### Electron affinity, ionisation energy and minimum direct gap across films with (11-20) faces

We calculated the electron affinity, ionisation energy and minimum direct gap of 12 films with (11-20) faces. The method was HSE06@PBE, and the runs were done in GPAW 26.7.0. The geometries were fixed in advance. They had been relaxed with PBE.

```
crystal	crystal structure	film	electron affinity (eV)	ionisation energy (eV)	minimum direct gap (eV)
GaInAsP(11-20)	R3m	6.2 Å	4.389	5.501	1.426
BP(11-20)	wurtzite	14.4 Å	4.056	5.580	2.002
Cd2SeS(11-20)	R3m	6.4 Å	4.005	6.380	2.375
CdS(11-20)	wurtzite	6.3 Å	3.896	6.759	2.870
In3AsP2(11-20)	P3m1	8.5 Å	3.876	5.497	1.622
Al2GaSb2As(11-20)	P3m1	8.6 Å	3.804	5.199	1.742
SiGe5(11-20)	P3m1	6.1 Å, H-capped	3.148	5.041	2.114
Y2Te2O(11-20)	P-6m2	6.0 Å	3.087	4.733	1.654
Sr2IBrCl2(11-20)	R3m	9.6 Å	2.557	7.290	4.738
Li2HfF6(11-20)	P-31m	10.1 Å	2.374	9.416	7.043
LaLu2YO6(11-20)	–	8 Å, Y at the surface	1.544	5.723	4.431
CsRbI2(11-20)	R-3m	5.4 Å	1.509	6.108	4.599
```

Put the minimum direct gap next to the electron affinity. Where the minimum direct gap is larger, the electron affinity is mostly smaller. Cd2SeS(11-20) and Y2Te2O(11-20) break the pattern. The minimum direct gap of Cd2SeS(11-20) is larger: 2.375 eV against 1.654 eV. But its electron affinity is larger: 4.005 eV against 3.087 eV. Take the 3 crystals that contain phosphorus as one group. Their electron affinity averages 4.107 eV. Everything else averages 2.880 eV.